Values of band gap, volume per atom and density for crystals of space group R-3m

For 6 crystals of space group R-3m, the band gap, volume per atom and density were computed with PBEsol using the unnamed plane-wave code, and the results are given in the table. Values of the mean atomic mass come from the chemical formula alone and are not outputs of the calculations.

<table>
<tr><th>crystal</th><th>band gap (eV)</th><th>volume per atom (Å³)</th><th>mean atomic mass (u)</th><th>density (g/cm³)</th></tr>
<tr><td>CaSi2</td><td>0.00</td><td>21.27</td><td>32.08</td><td>2.50</td></tr>
<tr><td>TlBiS2</td><td>0.15</td><td>26.13</td><td>119.37</td><td>7.59</td></tr>
<tr><td>TlBiSe2</td><td>0.07</td><td>28.74</td><td>142.83</td><td>8.25</td></tr>
<tr><td>TlBiTe2</td><td>0.20</td><td>33.75</td><td>167.14</td><td>8.22</td></tr>
<tr><td>K4InP2</td><td>0.00</td><td>36.34</td><td>47.59</td><td>2.17</td></tr>
<tr><td>K</td><td>0.00</td><td>71.77</td><td>39.10</td><td>0.91</td></tr>
</table>

Along TlBiS2 0.15 eV, TlBiSe2 0.07 eV, TlBiTe2 0.20 eV, where a single element is exchanged for the one below it in the periodic table, the band gap follows no uniform direction. Crystals with a larger band gap generally have a higher mean atomic mass as well. Against this tendency, the mean atomic mass of TlBiS2 is lower than that of TlBiSe2, 119.37 u as opposed to 142.83 u, even though TlBiS2 has the larger band gap of the two (0.15 eV as opposed to 0.07 eV). Taken as a group, the 3 crystals that contain thallium average 0.14 eV in band gap. The others average 0.00 eV.